### Effective hole mass, mean nearest-neighbour distance, effective electron mass and density for a set of crystals of space group Pmmm

Data: effective hole mass, mean nearest-neighbour distance, effective electron mass and density of 8 crystals of space group Pmmm, each value calculated in VASP with PBE.

| crystal | hole mass (mₑ) | mean nearest-neighbour distance (Å) | electron mass (mₑ) | density (g/cm³) |
|---|---|---|---|---|
| Sc2TaNbO8 | 2.21 | 2.01 | 0.94 | 5.595 |
| CsPbI2Cl | 0.54 | 3.29 | 0.78 | 4.571 |
| BaSrHfTiO6 | 1.24 | 2.18 | 0.68 | 6.688 |
| CsPbIBr2 | 0.82 | 3.27 | 0.55 | 4.503 |
| Hf3GeO8 | 2.08 | 2.03 | 0.34 | 8.451 |
| Sc6AlInN8 | 0.37 | 2.19 | 0.27 | 4.768 |
| Cs2Sn2Br3Cl3 | 0.08 | 3.09 | 0.13 | 3.690 |
| Cs2Sn2I3Br3 | 0.06 | 3.26 | 0.10 | 4.078 |

The density and the effective hole mass tend to rise together. An exception: Sc6AlInN8, with a higher density than CsPbIBr2 (4.768 g/cm³ against 4.503 g/cm³), has an effective hole mass of 0.37 mₑ, which is smaller than the 0.82 mₑ of CsPbIBr2. The density ranges from 3.690 g/cm³ for Cs2Sn2Br3Cl3 to 8.451 g/cm³ for Hf3GeO8.